For 16 crystals that contain tungsten, the following table gives the shear modulus, maximum zone-centre phonon frequency without LO shift and elastic constant C12 as calculated with PBE in CP2K.

```
crystal  structure  shear modulus (GPa)  max. phonon at Γ, no LO shift (cm⁻¹)  C12 (GPa)
WPbO4     I4_1/amd                16.88                                920.07      23.58
WSiC2         P3m1               115.73                                766.54     126.43
WSiC2       P6_3mc               118.90                                763.53     139.12
WMoSiC        P3m1               159.36                                596.10     172.27
W2MoN3       P-6m2               145.76                                488.89     189.93
WN         WC type               167.76                                454.32     193.06
WP          I4_1md               120.76                                443.45     183.24
WSiGe         I4mm               150.34                                360.85     116.45
TaAl6W      P4/mmm                41.26                                344.28     133.07
Rb2WCl6      Fm-3m                 5.54                                336.04       8.30
AlNi2W     Heusler                48.82                                298.49     203.95
NbW2        I4/mmm               115.37                                245.04     165.47
TaRh6W      P4/mmm               163.12                                230.10     194.62
TiWTe8        P422                18.01                                225.56      15.01
NiW         P4/mmm               103.68                                222.59     123.68
ZrWTe8        P422                19.45                                197.06      14.97
```

The shear modulus ranges from 5.54 GPa for Rb2WCl6 up to 167.76 GPa for WN. As a rule of thumb, the elastic constant C12 tends to be higher where the shear modulus is higher. There are exceptions. Not every crystal fits, though. WSiGe has a higher shear modulus than AlNi2W (150.34 GPa against 48.82 GPa), yet a lower elastic constant C12 (116.45 GPa against 203.95 GPa). On average, the shear modulus is 136.08 GPa for the 4 crystals that contain silicon and 80.53 GPa for the rest.